# Substitution energy and distance to the site's neighbours of point defects in crystals that contain sulfur

For 17 point defects in crystals that contain sulfur, I calculated substitution energy and distance to the site's neighbours with PBE+D3(BJ) in GPAW 26.7.0, and the table collects them.

```
crystal     crystal structure                                                                defect  substitution energy (eV)  mean distance to neighbours (Å)
Mo2TeSe2S                P3m1  Bi-doped, +1.6% biaxial strain in the (0001) plane, cell of 24 atoms                     1.302                             2.87
Sn2SeS3                  P3m1                                            Cl-doped, cell of 24 atoms                    -0.353                             2.76
TaMoSe2S2               P-6m2                                            Te-doped, cell of 24 atoms                     0.631                             2.70
WMoSe2S2                 P3m1                                            Bi-doped, cell of 24 atoms                     2.406                             2.69
Sn3Se4S2                 P3m1                                            Hf-doped, cell of 36 atoms                    -2.375                             2.68
Ga2In2Se3S               P3m1                                            Hg-doped, cell of 32 atoms                     1.342                             2.63
W2Mo2Se3S5                 Cm                                            In-doped, cell of 24 atoms                     5.085                             2.57
SnS2                CdI2 type                                            Hf-doped, cell of 27 atoms                    -2.823                             2.57
NbW2MoS8                P-6m2                                            As-doped, cell of 36 atoms                     2.172                             2.55
HfSeS                    P2/m     Nb-doped, −3% biaxial strain in the (100) plane, cell of 24 atoms                     1.840                             2.51
ZrSnS4                   P2/m                                             P-doped, cell of 24 atoms                     1.807                             2.47
Ga2SeS                  P-6m2                                            Ge-doped, cell of 32 atoms                     1.653                             2.47
Mo4Se5S3                 P3m1                                             P-doped, cell of 36 atoms                     1.650                             2.44
TiSn2S6                  C2/m                                            Al-doped, cell of 27 atoms                    -0.907                             2.44
WMoTeS3                  P3m1                                             P-doped, cell of 36 atoms                     1.556                             2.43
Ga3InSe3S                P3m1                                            As-doped, cell of 32 atoms                     1.425                             2.43
VMoS4                   P-6m2                                            Nb-doped, cell of 24 atoms                    -0.399                             2.42
```

- Of all entries, Bi-doped Mo2TeSe2S shows the largest distance to the site's neighbours, 2.87 Å, and Nb-doped VMoS4 the smallest, 2.42 Å.
- No clear trend links distance to the site's neighbours to substitution energy in this set.
- Take Bi-doped WMoSe2S2 and Hf-doped Sn3Se4S2: almost equal in distance to the site's neighbours, at 2.69 Å and 2.68 Å, but clearly apart in substitution energy, at 2.406 eV and -2.375 eV.
- For the 11 entries that contain selenium, the mean distance to the site's neighbours comes to 2.61 Å. The remaining crystals average 2.48 Å.

All defects here are neutral, with energies given for atoms exchanged with the pure elements.